Using UPET 0.3.1 and PET-MAD-S 1.6, we calculated the formation energy, Young's modulus and density for 16 crystals of space group Cm, and the table shows the results.

```
crystal      formation energy (eV/atom)  Young's modulus (GPa)  density (g/cm³)
Si2Ge                              0.00                 125.87            3.400
AlGa2In3Sb6                       −0.22                  61.02            5.372
Ta3NbAs2P2                        −0.85                 258.34           10.617
Cu2HgSiSeS3                       −0.47                  71.11            5.511
Si7Ge3Sn3C                         0.20                 116.24            4.261
TaSi3Ge3C                          0.36                  70.01            5.445
AlGa2SbAs2                        −0.39                  92.20            4.886
AlGa4InN6                         −0.71                 252.80            5.892
GaIn4Sb3P2                        −0.24                  65.64            5.344
Al12SbAs8P3                       −0.60                 101.45            3.453
Ge5Te4S                           −0.06                  51.89            5.633
Al4GaSbP4                         −0.55                 105.35            3.193
WMoSbP3                           −0.25                 266.50            8.312
ZnCd2HgSe4                        −0.65                  46.04            6.104
Cs6ZnSnS6                         −1.27                  17.80            3.795
MgZnH3F                           −0.81                  78.14            3.127
```

Of all the crystals here, TaSi3Ge3C has the highest formation energy (0.36 eV/atom) and Cs6ZnSnS6 the lowest (−1.27 eV/atom). In this table, density and formation energy show no clear connection.